**Debye temperature, minimum direct gap, shear modulus and mean nearest-neighbour distance for a set of crystals of space group Fd-3m**

This table covers 9 crystals of space group Fd-3m. The columns give Debye temperature, minimum direct gap, shear modulus and mean nearest-neighbour distance, calculated with r2SCAN using the unnamed code.

| crystal | elastic Debye temperature (K) | minimum direct gap (eV) | shear modulus (GPa) | mean nearest-neighbour distance (Å) |
|---|---|---|---|---|
| AgPO3 | 627 | 1.4 | 103 | 1.85 |
| AgSbO3 | 461 | 0.9 | 74 | 2.09 |
| TaAgO3 | 407 | 2.0 | 69 | 2.11 |
| AgNbO3 | 441 | 1.9 | 60 | 2.11 |
| VAgO3 | 433 | 1.3 | 50 | 1.99 |
| SnS2 | 303 | 1.6 | 30 | 2.58 |
| SnSe2 | 225 | 0.8 | 24 | 2.72 |
| TiO2 | 371 | 3.8 | 18 | 1.81 |
| LiReO4 | 212 | 4.6 | 12 | 1.78 |

The Debye temperature and the shear modulus tend to rise together. AgNbO3 and TaAgO3 go against the tendency. The Debye temperature is higher for AgNbO3, at 441 K against 407 K. Its shear modulus is still lower, at 60 GPa against 69 GPa. The 5 crystals that contain silver have a mean Debye temperature of 474 K. The others average 278 K.